### On the ionisation energy, electron affinity and minimum direct gap of films that contain aluminium

Calculations with PBEsol in CP2K 2026.2 yield the ionisation energy, electron affinity and minimum direct gap of 13 films that contain aluminium, which the table collects. Before these calculations, the structures were relaxed with PBE.

| crystal | crystal structure | film | ionisation energy (eV) | electron affinity (eV) | minimum direct gap (eV) |
|---|---|---|---|---|---|
| Al2O3(100) | C2/m | 11.6 Å | 6.94 | 2.8 | 4.26 |
| Ga3AlN4(11-20) | P3m1 | 4.8 Å | 5.59 | 4.3 | 1.31 |
| AlAgO2(11-20) | R-3m | 7.3 Å | 5.39 | 4.1 | 1.30 |
| KAlMo2O8(10-10) | P-3m1 | 9.7 Å | 6.35 | 5.8 | 0.71 |
| AlGa2Sb2As(100) | Imm2 | 4.3 Å | 4.94 | 4.2 | 0.77 |
| Al3GaPN3(11-20) | P3m1 | 6.6 Å | 5.00 | 3.6 | 1.44 |
| AlGa4Sb5(11-20) | R3m | 8.8 Å | 4.60 | 4.0 | 0.89 |
| AlN(11-20) | wurtzite | 9.4 Å | 5.96 | 3.1 | 2.89 |
| AlGa4As5(100) | I-4 | 18.2 Å | 4.33 | 3.6 | 0.90 |
| ScAlO3(001) | C2/m | 12.8 Å | 6.11 | 2.3 | 3.97 |
| YAlO3(11-20) | R-3c | 10.6 Å | 6.56 | 2.6 | 3.93 |
| Al2TeC(11-20) | R3m | 11.0 Å | 4.58 | 4.0 | 0.57 |
| Sc4AlInN6(010) | Cmmm | 20.2 Å | 3.89 | 3.5 | 0.36 |

In most cases, where the ionisation energy is higher, the minimum direct gap is larger too. KAlMo2O8(10-10) and Al3GaPN3(11-20) go against this tendency: KAlMo2O8(10-10) has the higher ionisation energy of the two (6.35 eV against 5.00 eV), yet its minimum direct gap, 0.71 eV, is smaller than that of Al3GaPN3(11-20), 1.44 eV. With 4.26 eV, Al2O3(100) has the largest minimum direct gap of all, while the minimum direct gap of Sc4AlInN6(010), 0.36 eV, is the smallest in the table.